# Table of elastic constant C12, Poisson's ratio and basal-plane phonon-limited resistivity at 300 K for crystals of two elements

This table contains 7 crystals of two elements with their elastic constant C12, Poisson's ratio and basal-plane phonon-limited resistivity at 300 K, calculated with r2SCAN in the unnamed plane-wave code.

```
crystal	structure	C12 (GPa)	Poisson's ratio	basal-plane phonon-limited resistivity at 300 K (μΩ cm)
TiAl	P4/mmm	64	0.233	15
TiGa	P4/mmm	71	0.241	12
TiMo2	I4/mmm	96	0.305	8
IrRu	P4/mmm	128	0.225	7
AlNi	CsCl type	150	0.297	5
VSi2	I4/mmm	176	0.200	11
Ti2N	rutile	214	0.263	39
```

The highest basal-plane phonon-limited resistivity at 300 K in the table is that of Ti2N (39 μΩ cm), the lowest that of AlNi (5 μΩ cm). In this table, Poisson's ratio does not follow basal-plane phonon-limited resistivity at 300 K in any clear way. Mean basal-plane phonon-limited resistivity at 300 K: 18 μΩ cm for the 4 crystals that contain titanium, 8 μΩ cm for the rest.